The table lists the basal-plane products of resistivity and mean free path of 13 crystals that contain zirconium, calculated with PBEsol in the unnamed code. The mean atomic mass given for each crystal follows from its formula alone.

| crystal | basal-plane product of resistivity and mean free path (×10⁻¹⁶ Ω m²) | mean atomic mass (u) |
|---|---|---|
| ZrTaC2 (P-6m2) | 9.7 | 74.0 |
| ZrNbC2 (P-3m1) | 12.9 | 52.0 |
| ZrMo2CN2 (P3m1) | 7.1 | 53.9 |
| Zr2VC3 (P-3m1) | 15.8 | 44.9 |
| ZrWC2 (P-6m2) | 36.3 | 74.8 |
| ZrMoN2 (P-6m2) | 12.3 | 53.8 |
| Zr3In (I4/mmm) | 10.2 | 97.1 |
| ZrTi (WC type) | 14.1 | 69.5 |
| ZrP2 (P6/mmm) | 5.9 | 51.1 |
| Zr2HfCN2 (I4/mmm) | 8.9 | 66.8 |
| Zr2CN (P-3m1) | 21.7 | 52.1 |
| Zr2TaC2N (P-3m1) | 9.9 | 66.9 |
| ZrTaVN3 (P-6) | 25.0 | 60.9 |

The largest basal-plane product of resistivity and mean free path here belongs to ZrWC2 (36.3 ×10⁻¹⁶ Ω m²), and the smallest to ZrP2 (5.9 ×10⁻¹⁶ Ω m²). No clear trend links the basal-plane product of resistivity and mean free path to the mean atomic mass among these crystals. The mean atomic mass of ZrTaC2, 74.0 u, is close to that of ZrWC2, 74.8 u. Their basal-plane product of resistivity and mean free path, however, is quite different, at 9.7 ×10⁻¹⁶ Ω m² and 36.3 ×10⁻¹⁶ Ω m².